The table below lists the phonon-limited resistivity at 300 K, product of resistivity and mean free path, formation energy and electron mean free path at 300 K of 15 crystals of space group I4mm, all calculated with r2SCAN in the unnamed code.

```
crystal,resistivity from phonons at 300 K (μΩ cm),resistivity × mean free path (×10⁻¹⁶ Ω m²),formation energy (eV/atom),electron mean free path at 300 K (nm)
BaGa3Pt,25,13.701,-0.7065,6
LaGa3Pt,27,14.974,-0.9185,6
BaAuSi2Ge,21,19.757,-0.3968,10
SrNiGe3,21,15.858,-0.4644,8
ScIrSi3,36,19.595,-0.6616,6
BaCuGe3,15,22.227,-0.3653,14
SrMg2InGe,17,24.960,-0.4714,16
SrMg2InSn,15,26.762,-0.4764,19
SrRhGe3,28,18.870,-0.6042,8
SrPdGe3,21,15.468,-0.5631,8
BaGa3Cu,24,13.211,-0.3895,6
SrGa3Pt,18,12.758,-0.7402,8
BaAl3Cu,23,13.901,-0.2409,7
BaCuSn3,17,23.233,-0.4234,14
WSiGe,14,52.601,-0.0631,38
```

On the whole, the electron mean free path at 300 K is longer where the product of resistivity and mean free path is larger. An exception is found in ScIrSi3 and SrGa3Pt, where the crystal with the larger product of resistivity and mean free path, ScIrSi3 (19.595 ×10⁻¹⁶ Ω m² against 12.758 ×10⁻¹⁶ Ω m²), has the shorter electron mean free path at 300 K, 6 nm against 8 nm.